## Values of minimum direct gaps for crystals of space group P3m1

The table below lists the minimum direct gaps of 10 crystals of space group P3m1, calculated with LDA in Quantum ESPRESSO 7.5. The geometries come from an earlier relaxation with PBEsol. Values of the mean atomic mass come from the chemical formula alone and are not outputs of the calculations.

| crystal | mean atomic mass (u) | minimum direct gap (eV) |
|---|---|---|
| Al2GaSb3 | 81 | 0.374 |
| Si5Ge3 | 45 | 0.436 |
| AgSbSe2 | 97 | 0.442 |
| Al2GaAs3 | 58 | 0.924 |
| MgZn2O3 | 34 | 1.196 |
| ScGaInN3 | 45 | 1.768 |
| Al2GaP3 | 36 | 1.921 |
| YAl4BN6 | 24 | 2.032 |
| LaAlO3 | 43 | 2.620 |
| Al2GaN3 | 28 | 3.061 |

The largest minimum direct gap belongs to Al2GaN3 (3.061 eV), the smallest to Al2GaSb3 (0.374 eV). In most cases, a crystal with a higher mean atomic mass than another has the smaller minimum direct gap of the two. Against this tendency, the minimum direct gap of LaAlO3 is larger than that of MgZn2O3, 2.620 eV as opposed to 1.196 eV, even though LaAlO3 has the higher mean atomic mass of the two (43 u as opposed to 34 u). The 3 crystals that contain nitrogen have a mean minimum direct gap of 2.287 eV, compared with 1.130 eV for the rest.